Calculated values of mean nearest-neighbour distance and surface energy for films that contain sulfur

For 14 films that contain sulfur, the table gives the mean nearest-neighbour distance and surface energy. The values come from calculations with Stillinger-Weber, carried out in LAMMPS 22 Jul 2025.

| crystal | crystal structure | film | mean nearest-neighbour distance (Å) | surface energy (J/m²) |
|---|---|---|---|---|
| ZnS(11-20) | wurtzite | 7.7 Å | 2.34 | 1.190 |
| Zn4HgS5(11-20) | R3m | 7.7 Å | 2.36 | 1.041 |
| Zn2CdS3(100) | I-4m2 | 7.9 Å | 2.37 | 1.081 |
| Zn3Se2S(10-10) | P6_3mc | 10.3 Å | 2.40 | 0.867 |
| ZnCdHgS3(11-20) | P3m1 | 8.0 Å | 2.43 | 0.879 |
| ZnCd2SeS2(010) | Imm2 | 12.2 Å | 2.44 | 0.929 |
| ZnHgTeS(11-20) | R3m | 8.6 Å | 2.47 | 0.683 |
| CdS(110) | zinc blende | 18.6 Å | 2.53 | 0.919 |
| CdHg4S5(100) | Imm2 | 8.3 Å | 2.53 | 0.713 |
| HgS(110) | zinc blende | 10.4 Å | 2.54 | 0.662 |
| Cd3SeS2(010) | Imm2 | 6.3 Å | 2.54 | 0.896 |
| Zn2Cd3Te3S2(11-20) | R3m | 8.5 Å | 2.56 | 0.635 |
| Cd3Se2S(100) | Imm2 | 8.6 Å | 2.56 | 0.820 |
| Cd4HgSe4S(11-20) | R3m | 8.6 Å | 2.59 | 0.748 |

At 2.59 Å, the mean nearest-neighbour distance of Cd4HgSe4S(11-20) is the largest in the table. At the other end stands ZnS(11-20), with 2.34 Å. As a rule, a larger mean nearest-neighbour distance goes with a lower surface energy, though the rule need not hold for every pair. Cd3SeS2(010) and ZnHgTeS(11-20) form an exception. The mean nearest-neighbour distance of Cd3SeS2(010) (2.54 Å) is larger than that of ZnHgTeS(11-20) (2.47 Å). Even so, the surface energy of Cd3SeS2(010) (0.896 J/m²) is higher than that of ZnHgTeS(11-20) (0.683 J/m²).